For 9 crystals that contain tungsten, the table gives the longitudinal speed of sound, Debye temperature and maximum zone-centre phonon frequency without LO shift as calculated with PET-OMat-S in UPET. The column of mean atomic mass comes from the formula, not from the calculations.

| crystal | structure | longitudinal speed of sound (km/s) | elastic Debye temperature (K) | mean atomic mass (u) | max. phonon at Γ, no LO shift (cm⁻¹) |
|---|---|---|---|---|---|
| WP2O8 | Pnnm | 6.27 | 447.61 | 33.98 | 1273.3 |
| WO3 | P4/nmm | 7.58 | 588.18 | 57.96 | 985.5 |
| HfNb2WN4 | P2/m | 5.92 | 406.47 | 75.52 | 539.5 |
| Co6W | I4/mmm | 5.52 | 433.11 | 76.78 | 245.0 |
| W2MoSi4Ge2 | C2/m | 6.41 | 530.84 | 80.14 | 393.6 |
| Nb2W2C3 | I4/mmm | 6.58 | 535.28 | 84.22 | 697.7 |
| ZrWC | P3m1 | 5.42 | 390.60 | 95.69 | 609.8 |
| Co3W3Si2GeSn | Pm | 4.80 | 296.62 | 97.58 | 497.9 |
| AgW3 | Immm | 4.46 | 278.24 | 164.85 | 213.0 |

Where the Debye temperature is higher, the longitudinal speed of sound is mostly higher as well. Compared with HfNb2WN4, Co6W has the higher Debye temperature (433.11 K against 406.47 K), yet its longitudinal speed of sound is lower, at 5.52 km/s against 5.92 km/s. The longitudinal speed of sound ranges from 4.46 km/s for AgW3 to 7.58 km/s for WO3.